Calculated lattice parameter b, band gap and lattice parameter a of crystals of space group Imma that contain oxygen

This table holds calculated values of the lattice parameter b, band gap and lattice parameter a for 12 crystals of space group Imma that contain oxygen, obtained with r2SCAN+rVV10 in the unnamed code. The column for mean atomic mass comes from the formula alone and not from the calculations.

```
crystal    b (Å)  band gap (eV)  mean atomic mass (u)  a (Å)
Al3O4      6.033          0.000                  20.7  5.474
RbVCrO6    6.920          0.786                  31.6  6.845
LiWBiO6    7.385          1.889                  55.1  7.329
PbZrO3     8.170          2.499                  69.3  5.837
ZnAlInO4   6.103          2.790                  38.7  5.885
BaHfTi2O7  7.375          3.005                  47.6  6.878
LaLuZr2O7  7.485          3.558                  55.3  7.468
MgZrO3     7.869          3.675                  32.7  5.692
ZnAlGaO4   5.822          3.928                  32.3  5.747
LaYI2O2    5.725          4.025                  85.6  5.709
ScZnAlO4   6.045          4.029                  28.8  5.823
SrZrO3     8.156          4.152                  45.4  5.807
```

The band gap is largest for SrZrO3, at 4.152 eV, and smallest for Al3O4, at 0.000 eV. The table shows no clear relation between the lattice parameter a and the band gap. With 6.845 Å and 6.878 Å, the lattice parameter a of RbVCrO6 and BaHfTi2O7 is almost equal, while the band gap is 0.786 eV for RbVCrO6 and 3.005 eV for BaHfTi2O7.